Minimum direct gap and density of crystals of two elements

Below are minimum direct gap and density of 10 crystals of two elements, calculated with SCAN using VASP 6.6.1.

\begin{tabular}{lrr}
\hline
crystal & minimum direct gap (eV) & density (g/cm³) \\
\hline
PbTe (NiAs type) & 0.298 & 7.966 \\
GaAs (wurtzite) & 0.673 & 5.282 \\
InP (zinc blende) & 0.992 & 4.749 \\
Zr3N4 (Fd-3m) & 1.139 & 5.752 \\
WO3 (P-42\_1m) & 1.520 & 6.910 \\
AlAs (wurtzite) & 2.240 & 3.711 \\
Ga2O3 (R3m) & 2.561 & 6.091 \\
RbO (P6\_3/mmc) & 2.826 & 4.130 \\
CsBr (rock salt) & 4.863 & 3.657 \\
NaF (rock salt) & 7.372 & 2.965 \\
\hline
\end{tabular}

Where the density is higher, the minimum direct gap is mostly smaller. WO3 and GaAs go against this: WO3 has the higher density (6.910 g/cm³ vs 5.282 g/cm³), yet its minimum direct gap is larger (1.520 eV vs 0.673 eV). A further case is Ga2O3, whose density of 6.091 g/cm³ is higher than the 4.749 g/cm³ of InP, even though its minimum direct gap of 2.561 eV is larger than the 0.992 eV of InP. At 7.966 g/cm³, the density of PbTe is the highest here. The density of NaF, 2.965 g/cm³, is the lowest.